Using the unnamed code at the PBEsol level, we have calculated the elastic constant C44, static permittivity and Debye temperature of 11 crystals that contain aluminium, and the table below sets them side by side.

| crystal | structure | C44 (GPa) | static relative permittivity | elastic Debye temperature (K) |
|---|---|---|---|---|
| Ca2AlAgS4 | I-42m | 1.63 | 7.53 | 153.2 |
| LiAl2AgS4 | I-4 | 30.78 | 7.55 | 329.0 |
| Na2AlGaS4 | I-4 | 22.02 | 8.24 | 253.4 |
| Mg2AlAgTe4 | I-42m | 17.98 | 9.11 | 183.5 |
| ZnAlPSe | R3m | 32.66 | 10.33 | 368.8 |
| AlP | wurtzite | 35.84 | 10.64 | 524.6 |
| Al5InP6 | P3m1 | 33.66 | 11.02 | 457.6 |
| Al5AsN4 | I-4 | 130.20 | 11.10 | 703.5 |
| Al5GaAs3P3 | P3m1 | 38.03 | 11.47 | 427.6 |
| Y3AlO6 | R3 | 74.40 | 16.47 | 528.5 |
| AlGaS3 | R-3 | 31.84 | 19.51 | 428.0 |

We can see a general tendency here: where the elastic constant C44 is higher, the Debye temperature is mostly higher as well. Al5GaAs3P3 is one case that doesn't fit. Its elastic constant C44 of 38.03 GPa is higher than the 33.66 GPa of Al5InP6. Its Debye temperature of 427.6 K is lower than the 457.6 K of Al5InP6.